Each of the 9 crystals with the antifluorite structure in the table was calculated with LDA in GPAW, and the rows give the resulting mean nearest-neighbour distance, elastic constant C44 and Debye temperature.

| crystal | mean nearest-neighbour distance (Å) | C44 (GPa) | elastic Debye temperature (K) |
|---|---|---|---|
| Na2Se | 2.88 | 17 | 276.64 |
| Mg2Ge | 2.72 | 45 | 447.01 |
| Li2Se | 2.54 | 30 | 392.16 |
| Al2Pt | 2.54 | 48 | 299.45 |
| Ga2Pd | 2.53 | 28 | 215.47 |
| Al2Co | 2.41 | 52 | 489.36 |
| Cu2Ge | 2.40 | 32 | 230.98 |
| Be2Ge | 2.29 | 77 | 533.30 |
| Co2P | 2.19 | 101 | 606.46 |

As a rule, where the elastic constant C44 is higher, the Debye temperature is higher too. The tendency does not hold for Al2Pt compared with Mg2Ge. With 48 GPa its elastic constant C44 is higher than the 45 GPa of Mg2Ge, while its Debye temperature of 299.45 K is lower than 447.01 K. The Debye temperature spans from 215.47 K for Ga2Pd to 606.46 K for Co2P.